### Calculated isotopically pure lattice thermal conductivity at 300 K and density of crystals that contain magnesium

Calculations with PET-MAD-S 1.6 in UPET supply the isotopically pure lattice thermal conductivity at 300 K and density of the 12 crystals that contain magnesium shown below.

```
crystal      structure  lattice thermal conductivity at 300 K, single isotopes (W/(m K))  density (g/cm³)
K2Mg2SbP          P4mm                                                                 3             2.74
Mg3BN3          P4/mmm                                                                18             2.79
NaMgAs          P4/nmm                                                                 2             2.98
Mg2PN3          Cmc2_1                                                                25             3.12
Mg2TeSe           P3m1                                                                12             3.54
MgZn3S4          I-42m                                                                22             3.56
SrMg2N2          P-3m1                                                                10             3.78
Mg2AsN3         Cmc2_1                                                                41             3.82
Mg2SbN3         Cmc2_1                                                                41             4.32
MgZn3Te2Se2       P3m1                                                                 9             4.93
MgZnO2          P4/mmm                                                                18             5.31
BaMg2Bi2         P-3m1                                                                 5             5.79
```

Within this set of crystals, the isotopically pure lattice thermal conductivity at 300 K shows no evident dependence on the density. With respect to density, SrMg2N2 and Mg2AsN3 are almost alike, at 3.78 g/cm³ and 3.82 g/cm³. With respect to isotopically pure lattice thermal conductivity at 300 K, they are not: 10 W/(m K) against 41 W/(m K). Taking separately the 5 crystals that contain nitrogen, one obtains a mean isotopically pure lattice thermal conductivity at 300 K of 27 W/(m K). The remaining crystals give 10 W/(m K).